## The ionisation energy, minimum direct gap and electron affinity of films that contain zinc

The table lists the ionisation energy, minimum direct gap and electron affinity of 7 films that contain zinc. All values were calculated with PBEsol in CP2K. The crystal structures were relaxed beforehand with HSE06. This is a different method.

| crystal | crystal structure | film | ionisation energy (eV) | minimum direct gap (eV) | electron affinity (eV) |
|---|---|---|---|---|---|
| TaZn2N3(100) | Cmc2_1 | 14.6 Å | 5.7 | 2.50 | 3.415 |
| ZnCd4Te4Se(100) | I-4m2 | 4.5 Å | 5.4 | 1.87 | 3.507 |
| SrZnO2(010) | Pnma | 8.3 Å | 4.3 | 1.55 | 2.716 |
| Sr2ZnBiP(010) | P2_1/m | 4.5 Å | 4.1 | 1.19 | 2.947 |
| MgZn2P2(11-20) | P-3m1 | 5.9 Å | 5.1 | 0.55 | 4.579 |
| Zn2GeSnAs4(100) | I-4 | 8.6 Å | 4.7 | 0.49 | 4.506 |
| ZnAl4As4Se(11-20) | R3m | 6.0 Å | 5.2 | 0.39 | 4.813 |

When the crystals are compared, a larger electron affinity is usually matched by a smaller minimum direct gap. One exception is TaZn2N3(100) compared with SrZnO2(010): TaZn2N3(100) has the larger electron affinity of the two (3.415 eV against 2.716 eV), yet its minimum direct gap is larger (2.50 eV against 1.55 eV). The electron affinity ranges from 2.716 eV for SrZnO2(010) to 4.813 eV for ZnAl4As4Se(11-20).